# Maximum atomic spin moment, work function and density of states near the Fermi level in films that contain cobalt, calculated values

The table lists maximum atomic spin moment, work function and density of states near the Fermi level for 8 films that contain cobalt. All values were calculated with WC in SIESTA. Before these calculations, all structures had been relaxed with PBE.

| crystal | crystal structure | film | max. spin moment of an atom (μB) | work function (eV) | DOS within 0.2 eV of the Fermi level (states/eV per atom) |
|---|---|---|---|---|---|
| FeCo(110) | CsCl type | 12.1 Å | 2.9 | 4.72 | 0.631 |
| FeCoB2(100) | Pmn2_1 | 4.5 Å | 2.1 | 5.01 | 0.652 |
| ZnCo(10-10) | NiAs type | 9.0 Å | 1.5 | 4.36 | 0.933 |
| FeCo2Pt3(010) | C2/m | 7.6 Å | 3.3 | 4.80 | 1.201 |
| Al2CoCuRu2(100) | Cmmm | 6.2 Å | 1.5 | 4.63 | 1.188 |
| ScTaCo2(110) | P4/mmm | 6.5 Å | 0.5 | 3.56 | 0.790 |
| CoAg(11-20) | R-3m | 6.8 Å | 1.9 | 4.08 | 1.117 |
| CoNi3Pd2(010) | Amm2 | 7.5 Å | 2.1 | 4.73 | 1.503 |

A larger maximum atomic spin moment mostly goes with a larger work function in this table. An example that breaks the trend is FeCo(110), whose maximum atomic spin moment of 2.9 μB is larger than the 2.1 μB of FeCoB2(100), but whose work function of 4.72 eV is smaller than the 5.01 eV of FeCoB2(100). The largest maximum atomic spin moment is that of FeCo2Pt3(010), at 3.3 μB. The smallest maximum atomic spin moment is that of ScTaCo2(110), at 0.5 μB.